### Computed band gaps for crystals that contain yttrium

For 13 crystals that contain yttrium I calculated band gaps with PBE. The runs were done in Quantum ESPRESSO 7.5, and the results are in the table. Structures were not relaxed at this level but taken from a PBEsol relaxation. Note on the mass column: it is determined by the formula and involves no calculation.

| crystal | structure | mean atomic mass (u) | band gap (eV) |
|---|---|---|---|
| Y2O3 | P-3m1 | 45.2 | 4.2 |
| YSc2AlGa4N8 | I-4m2 | 37.3 | 1.8 |
| Y2GaN3 | Cm | 48.3 | 1.7 |
| Y2TiPbO6 | R32 | 52.9 | 1.4 |
| Y7GaN8 | P-6m2 | 50.3 | 1.0 |
| YCu3Se3 | R-3 | 73.8 | 1.0 |
| YIn4N5 | R-3m | 61.8 | 0.6 |
| YAl4N5 | R-3m | 26.7 | 0.4 |
| YSc2AlN4 | I4/mmm | 32.7 | 0.4 |
| YNi2B2C | I4/mmm | 40.0 | 0.0 |
| Y2MnNiO6 | P-6m2 | 38.7 | 0.0 |
| Y2Re4SiGeC2 | Amm2 | 104.7 | 0.0 |
| YHf | C2/m | 133.7 | 0.0 |

For the 3 entries that contain oxygen, the average band gap comes to 1.9 eV, and for the remainder to 0.7 eV. Band gap and mean atomic mass show no clear relation in this table.